Computed minimum direct gaps of crystals that contain cadmium

The table lists the minimum direct gaps of 11 crystals that contain cadmium, calculated with LAK in VASP 6.6.1. We take the crystal structures from an earlier relaxation with PBE. We obtain the mean atomic mass from the formula, not from the calculations.

```
crystal,structure,mean atomic mass (u),minimum direct gap (eV)
CdPb3Se4,R-3m,131.2,1.20
Cd2TeSe,R3m,107.8,0.79
Cd2TeSe,P3m1,107.8,0.84
ZnCd3Hg2Se5S,P3m1,102.6,0.38
CdSe,zinc blende,95.7,1.28
CdHgS2,R3m,94.3,0.72
Cd4Se3S,Pm-3m,89.8,1.04
ZnCd3Sn2Se5S,P3m1,88.9,1.21
CdF2,fluorite,50.1,4.18
CdAs2O6,P-31m,39.8,3.06
Ca2CdGeO5,Pmm2,38.4,2.07
```

Crystals with a larger minimum direct gap mostly have a lower mean atomic mass. CdPb3Se4 breaks the pattern relative to CdHgS2. Its minimum direct gap is larger (1.20 eV against 0.72 eV), and still its mean atomic mass is higher (131.2 u against 94.3 u).